Listed below are the effective electron mass, band gap and density of 16 crystals of space group P31m, as calculated with r2SCAN in VASP.

```
crystal	electron mass (mₑ)	band gap (eV)	density (g/cm³)
LuY3Al2O9	0.43	4.679	5.608
Zn6P3I2Br	0.24	0.920	4.434
Al3Ga3SbAs3P2	0.27	1.478	4.232
Ca6P3Br2Cl	0.78	2.322	2.457
MgCd5S6	0.19	1.974	4.319
Mg3Si2GeN6	0.28	1.412	3.544
Al3Ga3Sb2As3P	0.27	1.242	4.502
Si6GeC5	0.34	1.864	3.546
Ca6Bi3Br2Cl	0.26	1.457	4.003
Cd12TeSe2S9	0.13	0.942	4.974
Ga6SbAs5	0.06	0.550	5.343
Ca6Sb3Br2Cl	0.35	1.853	3.108
Cd5HgTe6	0.07	0.876	5.985
Mg5Cd6HgTe6S6	0.20	0.875	4.609
Zn6Te5O	0.11	0.440	5.797
Zn6Te5S	0.15	1.595	5.463
```

Crystals with a larger effective electron mass mostly have a lower density. An exception: LuY3Al2O9 has an effective electron mass of 0.43 mₑ and MgCd5S6 one of 0.19 mₑ, so the effective electron mass of LuY3Al2O9 is larger. Even so, the density of LuY3Al2O9 (5.608 g/cm³) is higher than that of MgCd5S6 (4.319 g/cm³). If you take only the 3 crystals that contain calcium, the mean density is 3.189 g/cm³, compared with 4.797 g/cm³ for the rest. The density is highest for Cd5HgTe6 (5.985 g/cm³) and lowest for Ca6P3Br2Cl (2.457 g/cm³).